Table of mean nearest-neighbour distance and density of states near the Fermi level for films with (10-11) faces

For 11 films with (10-11) faces, the mean nearest-neighbour distance and density of states near the Fermi level were calculated with PBE in Quantum ESPRESSO and are given in the table.

| crystal | crystal structure | film | mean nearest-neighbour distance (Å) | DOS within 0.2 eV of the Fermi level (states/eV per atom) |
|---|---|---|---|---|
| Cu3Pd2(10-11) | R-3m | 9.3 Å | 2.5290 | 0.75 |
| Rh(10-11) | hcp | 6.2 Å | 2.6503 | 1.86 |
| La3Ga4Pd2(10-11) | – | 9 Å, Pd at the surface | 2.7085 | 0.83 |
| Li2La3Ga4(10-11) | – | 9 Å, Li at the surface | 2.7941 | 1.02 |
| GeSb2Te4(10-11) | R-3m | 7.5 Å | 2.8381 | 0.63 |
| Mg5Zn(10-11) | – | 11 Å, Zn at the surface | 2.9886 | 0.48 |
| Zr3Hf(10-11) | – | 10 Å, Hf at the surface | 3.0589 | 1.43 |
| Mg5Cd(10-11) | – | 11 Å, Cd at the surface | 3.0971 | 0.44 |
| LiMg5(10-11) | – | 11 Å, Li at the surface | 3.1142 | 0.45 |
| Bi(10-11) | R-3m | 7.5 Å | 3.1268 | 0.18 |
| InSn(10-11) | – | 12 Å, Sn at the surface | 3.1621 | 0.46 |

The density of states near the Fermi level mostly decreases as the mean nearest-neighbour distance increases. This does not hold for Zr3Hf(10-11) and Cu3Pd2(10-11). The mean nearest-neighbour distance of Zr3Hf(10-11) is larger, 3.0589 Å against 2.5290 Å, while its density of states near the Fermi level is higher, 1.43 states/eV per atom against 0.75 states/eV per atom. A mean nearest-neighbour distance of 3.1621 Å is calculated for InSn(10-11), the largest value in the table. The smallest, 2.5290 Å, belongs to Cu3Pd2(10-11).